This table contains calculated density of states near the Fermi level and energy above the bulk for 15 single layers that contain carbon. Method: PBE+D3(BJ). Code: VASP 6.6.1.

```
crystal   DOS within 0.2 eV of the Fermi level (states/eV per atom)  energy above the bulk (J/m²)
WSeC                                                           0.47                          0.74
VGeBC                                                          0.41                          0.66
BeSiTeC                                                        0.18                          0.64
Ta2CS2                                                         0.27                          0.63
Nb2CS2                                                         0.28                          0.59
ZnSiCS                                                         0.27                          0.51
TaPC2                                                          0.26                          0.47
V2CO2                                                          0.77                          0.46
HgSiSeC                                                        0.43                          0.44
Sc4CCl4O                                                       0.31                          0.31
YCI                                                            0.28                          0.28
Y2C2IBr                                                        0.28                          0.26
LaYC2I2                                                        0.29                          0.26
YCBr                                                           0.27                          0.25
La2C2IBr                                                       0.33                          0.25
```

Averaged over the 4 crystals that contain yttrium, the energy above the bulk is 0.26 J/m². The average over the others is 0.52 J/m². The energy above the bulk does not follow the density of states near the Fermi level in any consistent way here.